The table below lists the calculated density and volume per atom of 12 crystals of space group Pm-3m that contain selenium, obtained with PBE in the unnamed code. The mean atomic mass is not a calculated result: it follows directly from the formula.

```
crystal   density (g/cm³)  volume per atom (Å³)  mean atomic mass (u)
Pb4TeSe3            7.858                  31.5                149.16
SnPb3Se4            7.424                  29.5                132.02
Sn4Se3              5.518                  30.6                101.68
WSe4                7.035                  23.6                 99.94
ScSn3Se             4.629                  34.4                 96.01
Zr3PdSe4            6.741                  21.4                 87.00
CdSe4               5.024                  28.3                 85.66
GaSe4               4.708                  27.2                 77.12
Ca3CrSe4            3.765                  26.9                 61.01
ZnBe3Se4            5.125                  16.5                 51.04
Be4TeSe3            5.008                  16.6                 50.07
Li3HSe              2.728                  12.3                 20.16
```

Of all entries, ScSn3Se shows the largest volume per atom (34.4 Å³), while Li3HSe shows the smallest (12.3 Å³). If the rows are compared pairwise, the one with the larger volume per atom usually also has the higher mean atomic mass. Against the tendency, ScSn3Se combines a larger volume per atom than SnPb3Se4 (34.4 Å³ against 29.5 Å³) with a mean atomic mass that is lower (96.01 u against 132.02 u). Among the crystals, 3 contain tin. Their mean volume per atom is 31.5 Å³, while that of the others is 22.7 Å³.